## Calculated change in volume per atom, substitution energy and distance to the site's neighbours of cadmium-doped crystals

The table below lists change in volume per atom, substitution energy and distance to the site's neighbours for 11 cadmium-doped crystals, all calculated at the PBEsol level with VASP 6.6.1.

| crystal | crystal structure | defect | change in volume (%) | substitution energy (eV) | mean distance to neighbours (Å) |
|---|---|---|---|---|---|
| Li5In4 | P-3m1 | Cd-doped, cell of 36 atoms | -0.3 | 0.077 | 3.075 |
| Ba2AlSbO6 | Fm-3m | Cd-doped, cell of 40 atoms | 4.9 | 6.774 | 2.139 |
| Li2AlGaO4 | C2/m | Cd-doped, cell of 32 atoms | 3.5 | 4.824 | 2.172 |
| MgCu2 | R-3m | Cd-doped, −1.5% biaxial strain in the (111) plane, cell of 24 atoms | 0.1 | 0.267 | 2.898 |
| AlAgS2 | P3m1 | Cd-doped, cell of 36 atoms | 1.0 | 2.595 | 2.575 |
| Al2Ga3InN6 | P3m1 | Cd-doped, cell of 48 atoms | 1.2 | 3.520 | 2.164 |
| Mg4ZnO5 | Immm | Cd-doped, cell of 50 atoms | 1.7 | 1.371 | 2.241 |
| InAuTe2 | R3m | Cd-doped, cell of 28 atoms | 1.5 | -0.188 | 2.824 |
| Ni3Pb2S2 | R-3m | Cd-doped, cell of 28 atoms | -1.2 | 0.037 | 2.804 |
| TiNbAlC | P-6m2 | Cd-doped, cell of 32 atoms | 1.1 | 1.048 | 2.987 |
| Cu3Ag3Au2 | P4mm | Cd-doped, cell of 32 atoms | 0.5 | 0.246 | 2.756 |

At 3.075 Å, the distance to the site's neighbours of Cd-doped Li5In4 is the largest in the set, while Cd-doped Ba2AlSbO6 comes lowest with 2.139 Å. Crystals with a higher substitution energy mostly have a smaller distance to the site's neighbours, though not in every case. For Cd-doped TiNbAlC and Cd-doped Ni3Pb2S2, things go the other way: Cd-doped TiNbAlC leads in substitution energy with 1.048 eV against 0.037 eV, but its distance to the site's neighbours is larger, at 2.987 Å compared with 2.804 Å. Averaged over the 3 crystals that contain oxygen, the distance to the site's neighbours is 2.184 Å, compared with 2.760 Å for all others.

Each defect is neutral, and its energy is for atoms exchanged with the pure elements.